# Results for films with (111) faces: surface energy and mean nearest-neighbour distance

Listed are 15 films with (111) faces with their surface energy and mean nearest-neighbour distance, as calculated in UPET with PET-MAD-S 1.6.

| crystal | crystal structure | film | surface energy (J/m²) | mean nearest-neighbour distance (Å) |
|---|---|---|---|---|
| YIn3(111) | Cu3Au type | 10.5 Å | 0.814 | 3.2004 |
| BaCl2(111) | fluorite | 4.3 Å | 0.241 | 3.1981 |
| LuIn3(111) | Cu3Au type | 10.4 Å | 0.800 | 3.1481 |
| InAg3(111) | Cu3Au type | 4.9 Å | 0.708 | 2.9606 |
| Cs2SeBr6(111) | Fm-3m | 18.5 Å | 0.084 | 2.8611 |
| Al3Ag(111) | Cu3Au type | 18.8 Å | 0.851 | 2.8168 |
| InPt3(111) | Cu3Au type | 11.5 Å | 1.402 | 2.7980 |
| HgPt3(111) | Cu3Au type | 9.3 Å | 1.147 | 2.7915 |
| Nb(111) | bcc | 17.9 Å | 2.569 | 2.7743 |
| LuGa3(111) | Cu3Au type | 4.8 Å | 1.083 | 2.6942 |
| W(111) | bcc | 15.6 Å | 3.999 | 2.6580 |
| Cu3Au(111) | Cu3Au type | 4.3 Å | 1.330 | 2.5598 |
| Mo(111) | bcc | 3.6 Å | 3.224 | 2.4489 |
| NiSi2(111) | fluorite | 18.7 Å | 1.270 | 2.3114 |
| Cu2O(111) | Pn-3m | 9.8 Å | 0.979 | 1.8300 |

- At the top of the range in surface energy stood W(111) with 3.999 J/m², and at the bottom Cs2SeBr6(111) with 0.084 J/m².
- A tendency showed between surface energy and mean nearest-neighbour distance: as one rose, the other mostly fell.
- The comparison of Nb(111) with Cu2O(111) ran the other way. With 2.569 J/m² against 0.979 J/m², Nb(111) had the higher surface energy, yet its mean nearest-neighbour distance of 2.7743 Å was larger than the 1.8300 Å of Cu2O(111).